### Table of band gaps for crystals that contain oxygen

Calculations with PBEsol in Quantum ESPRESSO 7.5 gave band gaps for 9 crystals that contain oxygen. The table collects the results. The crystal structures had been relaxed beforehand with PBE. The column of mean atomic mass needs no calculation. The formula fixes it.

| crystal | structure | mean atomic mass (u) | band gap (eV) |
|---|---|---|---|
| Na4PtO4 | I4/m | 39.00 | 0.000 |
| Ca2VMnO6 | P4/mmm | 28.20 | 0.000 |
| MgZnIn4O8 | F-43m | 48.35 | 1.420 |
| Ta3NbO10 | Pmm2 | 56.84 | 1.749 |
| TiO2 | rutile | 26.62 | 1.813 |
| LiNO2 | Imm2 | 13.24 | 2.096 |
| PbZrO3 | Amm2 | 69.28 | 2.604 |
| Si2SnO6 | C2 | 30.10 | 3.194 |
| Hf2SiGeO8 | Cm | 48.81 | 4.339 |

No clear link between the band gap and the mean atomic mass appears in these data.